# Computed volume per atom, maximum zone-centre phonon frequency without LO shift and minimum optical phonon frequency for crystals that contain aluminium

Below are the volume per atom, maximum zone-centre phonon frequency without LO shift and minimum optical phonon frequency of 8 crystals that contain aluminium, obtained from RPBE calculations in the unnamed plane-wave code. Unlike the other columns, the mean atomic mass comes from the formula, not from the calculations.

```
crystal,structure,volume per atom (Å³),mean atomic mass (u),"max. phonon at Γ, no LO shift (cm⁻¹)",min. optical phonon at Γ (cm⁻¹)
GaAlAs2,P3m1,24.2,62,337.3,65.12
AlAs,wurtzite,24.0,51,342.9,72.92
GaAlP2,P3m1,21.4,40,417.3,93.60
TiAlIr2,P4/mmm,14.8,115,309.1,88.38
TiAlRh2,P4/mmm,14.6,70,292.8,102.94
TiAlCu2,P4/mmm,14.5,50,311.9,118.19
Al2NiRu,P4/mmm,13.2,53,366.8,154.65
LiAlO2,R-3m,8.5,16,695.0,218.67
```

The lowest minimum optical phonon frequency, 65.12 cm⁻¹, belongs to GaAlAs2, and the highest, 218.67 cm⁻¹, to LiAlO2. The minimum optical phonon frequency broadly decreases as the volume per atom increases across the table. The trend does not hold for GaAlP2 relative to TiAlIr2. The volume per atom is larger for GaAlP2 (21.4 Å³) than for TiAlIr2 (14.8 Å³), while the minimum optical phonon frequency is higher for GaAlP2 (93.60 cm⁻¹) than for TiAlIr2 (88.38 cm⁻¹). Densities from RPBE are usually slightly too low, as its volumes are slightly larger than measured.